For each of 12 crystals of four elements, the table gives the effective hole mass, minimum direct gap and effective electron mass as calculated with MS2 in VASP. For the structures, I used the result of a relaxation with r2SCAN done before these runs.

```
crystal,structure,hole mass (mₑ),minimum direct gap (eV),electron mass (mₑ)
ZrHf2GeO8,C2/m,2.04,2.69,0.62
SrCaZr2O6,Cmmm,1.27,3.70,0.54
Mg2PbSe2S,Cmc2_1,1.21,2.61,0.96
MgCd6Te6Se,Cm,0.23,1.09,0.10
ZrHfTi2O8,Pm,1.90,3.78,1.37
Ti2InAgO6,I-42m,2.16,1.62,0.37
Zn6Te4SeS,C222,0.23,1.32,0.12
AlGa2SbAs2,Cm,0.15,0.96,0.07
Ga2BAsP2,I-4m2,0.24,0.90,0.36
Cd6HgTe6Se,Cm,0.15,0.59,0.06
Cd6Te4SeS,C222,0.20,0.82,0.08
Mg2GeSnS6,R3,0.78,1.71,0.21
```

- Crystals with a larger effective hole mass mostly have a larger effective electron mass as well.
- An exception to this is Ti2InAgO6. Its effective hole mass (2.16 mₑ) is larger than that of Mg2PbSe2S (1.21 mₑ), yet its effective electron mass (0.37 mₑ) is smaller than the 0.96 mₑ of Mg2PbSe2S.
- The effective electron mass is largest for ZrHfTi2O8 (1.37 mₑ) and smallest for Cd6HgTe6Se (0.06 mₑ).
- The mean effective electron mass is 0.84 mₑ for the 3 crystals that contain zirconium and 0.26 mₑ for all other crystals in the table.